This table reports calculated density of states near the Fermi level and maximum atomic spin moment for 10 point defects in crystals that contain chromium. The calculations used PBEsol in the unnamed plane-wave code.

```
crystal	crystal structure	defect	DOS within 0.4 eV of the Fermi level (states/eV per atom)	max. spin moment of an atom (μB)
Cr2GaAuO4	C2/m	12.5% Rh, −1% biaxial strain in the (001) plane	0.2	2.3
ZrCr2N3	I4/mmm	Zr vacancy, cell of 23 atoms	0.3	2.0
Mg6ZnCrO8	P4/mmm	O vacancy (next to 2 Cr and 4 Mg), cell of 31 atoms	0.1	3.0
ZrTi3CrN5	I4mm	6.67% Sn	0.4	2.1
Cr5Te8	C2/m	Cr interstitial, cell of 27 atoms	0.5	3.0
TaCr3Ag2S8	R-3m	Ag-on-S antisite (next to 1 Ag, 2 Cr and 1 Ta), cell of 28 atoms	0.3	2.8
Nb3CrS6	P6_322	N interstitial, cell of 41 atoms	0.3	2.4
CrMoCN	P3m1	Sb-doped, cell of 36 atoms	0.5	0.0
Cr2FeS4	spinel	Fe-on-Cr antisite, cell of 28 atoms	0.6	2.6
Cr5P4I4	P3m1	Te-doped, cell of 26 atoms	0.4	2.4
```

No clear relation between maximum atomic spin moment and density of states near the Fermi level is apparent in this table. The mean maximum atomic spin moment is 1.4 μB among the 3 crystals that contain nitrogen and 2.6 μB among the remainder.